Crystals that contain aluminium: minimum optical phonon frequency, transverse speed of sound, maximum zone-centre phonon frequency without LO shift and Young's modulus

Below are the minimum optical phonon frequency, transverse speed of sound, maximum zone-centre phonon frequency without LO shift and Young's modulus for 14 crystals that contain aluminium. I computed every value with SevenNet-0 in SevenNet 0.13.0.

| crystal | structure | min. optical phonon at Γ (cm⁻¹) | transverse speed of sound (km/s) | max. phonon at Γ, no LO shift (cm⁻¹) | Young's modulus (GPa) |
|---|---|---|---|---|---|
| AlIn4N5 | I4/mmm | -308 | 3.231 | 594.15 | 204.58 |
| Al5CoCu3 | P2/m | -101 | 2.431 | 390.88 | 73.58 |
| AlIn3Au2Sb6 | C222 | 29 | 1.141 | 273.62 | 22.76 |
| Nb3Al3C5 | P6_3/mmc | 41 | 4.271 | 769.69 | 257.17 |
| AlCuTe2 | Pmn2_1 | 43 | 1.749 | 326.26 | 42.27 |
| AlGa5Sb5P | Cm | 48 | 1.893 | 306.67 | 46.91 |
| Al6CoNiRu4 | Cmmm | 75 | 2.732 | 329.56 | 146.09 |
| Al6Co2NiRu3 | P-3m1 | 77 | 2.735 | 312.21 | 144.19 |
| Al3Co2Ag | Cm | 92 | 2.706 | 378.75 | 123.11 |
| Al4SbAsP2 | P-42m | 93 | 3.091 | 374.40 | 82.23 |
| AlNi6Ru | P4/mmm | 128 | 2.887 | 323.77 | 196.84 |
| YAl2InN4 | P-42m | 135 | 3.474 | 622.67 | 151.24 |
| Al2PN | P3m1 | 153 | 3.554 | 600.70 | 92.53 |
| YAl2GaO6 | R3 | 158 | 3.984 | 689.33 | 205.15 |

Crystals with a higher Young's modulus mostly have a higher transverse speed of sound as well, though not in every case. One exception is AlNi6Ru: its Young's modulus is higher than that of Al2PN (196.84 GPa against 92.53 GPa), yet its transverse speed of sound is lower (2.887 km/s against 3.554 km/s).

Of all rows, Nb3Al3C5 shows the highest Young's modulus, at 257.17 GPa. The lowest Young's modulus belongs to AlIn3Au2Sb6, at 22.76 GPa. Averaged over the 3 crystals that contain antimony, the Young's modulus is 50.63 GPa. For the rest it is 148.80 GPa.

Reading the phonon table, keep in mind that I give imaginary frequencies with a minus sign. Each of these means the structure is not stable in the form I computed. These calculations don't tell me whether all of these crystals can actually be made. Some exist only on paper.